### Table of formation energy and mean nearest-neighbour distance: crystals of space group Cmce

Using UPET and PET-OMat-S, the formation energy and mean nearest-neighbour distance were calculated for 9 crystals of space group Cmce. The results are tabulated below. Of the quantities listed, the mean atomic mass is the one determined by the formula and not by the calculations.

```
crystal    formation energy (eV/atom)  mean atomic mass (u)  mean nearest-neighbour distance (Å)
SnBi                             0.06                 163.8                                 3.17
AlIn3P4                          0.00                  61.9                                 2.61
La2Co3                          -0.07                  90.9                                 2.62
La2Ni3                          -0.33                  90.8                                 2.68
CoSi2                           -0.42                  38.4                                 2.34
SrVP2                           -0.68                  50.1                                 2.46
LaBi2                           -0.70                 185.6                                 3.22
Hf2Ni3Si4                       -0.74                  71.7                                 2.42
LaSb2                           -0.88                 127.5                                 3.07
```

No clear relation between the formation energy and the mean nearest-neighbour distance is apparent in this table. The formation energies range from -0.88 eV/atom for LaSb2 to 0.06 eV/atom for SnBi.